## Computed distance to the site's neighbours and substitution energy across gallium-doped crystals

Here are distance to the site's neighbours and substitution energy for 20 gallium-doped crystals. Every value was calculated with PBEsol, using the unnamed plane-wave code.

\begin{tabular}{lrrrr}
\hline
crystal & crystal structure & defect & mean distance to neighbours (Å) & substitution energy (eV) \\
\hline
Na7Al3O8 & P-1 & Ga-doped, cell of 36 atoms & 1.8625 & 2.71 \\
MnNiF4 & Cmmm & Ga-doped, cell of 24 atoms & 1.9134 & -1.36 \\
Sr2TaAlO6 & Fm-3m & Ga-doped, cell of 40 atoms & 1.9458 & 3.22 \\
NbInO4 & P2/c & Ga-doped, cell of 24 atoms & 2.0367 & -0.28 \\
MgCu3Se2S2 & P3m1 & Ga-doped, cell of 32 atoms & 2.2920 & 0.35 \\
HfNi2Si2 & I4/mmm & Ga-doped, cell of 25 atoms & 2.3203 & 1.03 \\
SiSnSe2S2 & C2 & Ga-doped, +3\% biaxial strain in the (001) plane, cell of 30 atoms & 2.3422 & 1.15 \\
YSi2 & I4\_1/amd & Ga-doped, cell of 54 atoms & 2.3715 & -0.24 \\
Fe2Si & I4/mmm & Ga-doped, cell of 27 atoms & 2.4065 & 1.04 \\
SiGe3 & Pmn2\_1 & Ga-doped, cell of 32 atoms & 2.4242 & 0.11 \\
SiGe6Sn & P3m1 & Ga-doped, cell of 32 atoms & 2.4402 & -0.36 \\
Ba3Zn2Au2P4 & P-3m1 & Ga-doped, cell of 44 atoms & 2.5187 & 0.28 \\
InNi3Sn2 & P6/mmm & Ga-doped, cell of 36 atoms & 2.5357 & -0.06 \\
Cd2AsP3 & C2 & Ga-doped, cell of 24 atoms & 2.5423 & 0.38 \\
CoPtSi2 & Pmn2\_1 & Ga-doped, cell of 32 atoms & 2.5711 & 2.48 \\
TiSi & Pnma & Ga-doped, cell of 32 atoms & 2.5953 & 0.68 \\
AlAuAsBr & Cc & Ga-doped, cell of 32 atoms & 2.6554 & 0.51 \\
WSiGe & I4mm & Ga-doped, cell of 27 atoms & 2.6683 & -0.14 \\
TiAl3 & Cu3Au type & Ga-doped, cell of 64 atoms & 2.7905 & -0.04 \\
TaNbWSi6 & P2 & Ga-doped, cell of 36 atoms & 2.8272 & 0.41 \\
\hline
\end{tabular}

Of all entries, Ga-doped Sr2TaAlO6 shows the highest substitution energy, 3.22 eV, and Ga-doped MnNiF4 the lowest, -1.36 eV. No clear trend links distance to the site's neighbours to substitution energy in this set. Mean substitution energy: 1.88 eV for the 3 crystals that contain oxygen, 0.37 eV for all the others. Between Ga-doped InNi3Sn2 and Ga-doped CoPtSi2 there is little difference in distance to the site's neighbours (2.5357 Å vs. 2.5711 Å), but a clear one in substitution energy (-0.06 eV vs. 2.48 eV).